I used the unnamed code with r2SCAN to calculate the minimum direct gap, mean nearest-neighbour distance and formation energy of 13 crystals of space group P3m1 that contain sulfur. The table collects the results.

```
crystal      minimum direct gap (eV)  mean nearest-neighbour distance (Å)  formation energy (eV/atom)
Mg3Cd3SeS5                      1.74                               2.4967                     −1.2171
MgZn2S3                         2.90                               2.3493                     −1.2057
MgZn2CdS4                       2.19                               2.3756                     −1.0944
MgCd3Se2S2                      1.41                               2.5497                     −0.9887
Mg3Hg3SeS5                      0.50                               2.5029                     −0.9223
Zn3CdSe2S2                      1.83                               2.4150                     −0.8667
Zn6TeSeS4                       0.69                               2.3655                     −0.8521
Zn3Cd3Se2S4                     1.66                               2.4322                     −0.8457
BeCd5Se3S3                      1.10                               2.4747                     −0.7795
Cd6TeSeS4                       0.22                               2.5762                     −0.7439
Cd4Te2SeS                       0.58                               2.6769                     −0.6457
ZnHgS2                          0.65                               2.3973                     −0.5735
Zn3Hg3Se2S4                     0.63                               2.4356                     −0.5452
```

The formation energy ranges from −1.2171 eV/atom for Mg3Cd3SeS5 to −0.5452 eV/atom for Zn3Hg3Se2S4. In most pairs of crystals, the one with the higher formation energy has the smaller minimum direct gap. I note BeCd5Se3S3 and Mg3Hg3SeS5 as one departure from the rule. The formation energy of BeCd5Se3S3 (−0.7795 eV/atom) is higher than that of Mg3Hg3SeS5 (−0.9223 eV/atom), and still its minimum direct gap, 1.10 eV, is larger than 0.50 eV. A similar formation energy does not mean a similar minimum direct gap here: Mg3Cd3SeS5 (−1.2171 eV/atom) and MgZn2S3 (−1.2057 eV/atom) have a minimum direct gap of 1.74 eV and 2.90 eV. A mean formation energy of −1.0856 eV/atom is found for the 5 crystals that contain magnesium, against −0.7315 eV/atom for the remaining ones.